### Crystals of space group P-3m1: band gaps

Using VASP with r2SCAN, we calculated the band gaps of 11 crystals of space group P-3m1. The results are tabulated here. The structures used here come from relaxations with PBE+D3(BJ). Mean atomic masses follow directly from the chemical formulae and were not computed.

```
crystal,mean atomic mass (u),band gap (eV)
CdAg2GeO4,58,0.000
CdAu2GeO4,80,0.000
ZrHfSe2S2,82,0.355
TaSnSe4,103,0.000
ZrHfSe4,98,0.409
TiSn3Se8,86,0.173
Zr2Se3S,75,0.457
VAg2F6,42,0.664
CdCu2GeO4,47,0.000
Sb2S3,68,0.513
WTeS,114,0.349
```

Across these crystals, band gap does not follow mean atomic mass in any evident way. A mean band gap of 0.000 eV is found for the 3 crystals that contain germanium. The remaining crystals average 0.365 eV. No conclusion on whether these crystals can be made follows from the calculations, and some have never been made.